For 6 point defects in crystals that contain oxygen, the table gives the maximum shift of a host atom, outward shift of the neighbours and defect formation energy as calculated with SevenNet-l3i5+D3(BJ) in SevenNet.

```
crystal    crystal structure                                             defect  max. shift of a host atom (Å)  mean outward shift of neighbours (Å)  defect formation energy (eV)
Al2O3                    R-3         Al vacancy (site 1 of 3), cell of 39 atoms                          0.126                                 0.124                        11.954
LaSc2BiO6                 R3         Sc vacancy (site 2 of 2), cell of 29 atoms                          0.438                                 0.247                        10.920
TiO2                    Pbcn                       Ti vacancy, cell of 23 atoms                          0.286                                 0.092                         5.904
SrTiO3      cubic perovskite                        O vacancy, cell of 39 atoms                          0.124                                 0.084                         5.222
ZrHf3O8                 Pmmm  Zr-on-Hf antisite (site 3 of 3), cell of 24 atoms                          0.024                                 0.022                         0.773
AlGaO3                   R-3                Al-on-Ga antisite, cell of 40 atoms                          0.068                                -0.056                        -2.914
```

Highest value of maximum shift of a host atom: the Sc vacancy in LaSc2BiO6, 0.438 Å. Lowest value: the Zr-on-Hf antisite in ZrHf3O8, 0.024 Å. In most cases, a crystal whose maximum shift of a host atom is larger also has a larger outward shift of the neighbours. The Ti vacancy in TiO2 and the Al vacancy in Al2O3 run against this tendency. The Ti vacancy in TiO2 has the larger maximum shift of a host atom, 0.286 Å against 0.126 Å, but its outward shift of the neighbours, 0.092 Å, is smaller than the 0.124 Å of the Al vacancy in Al2O3.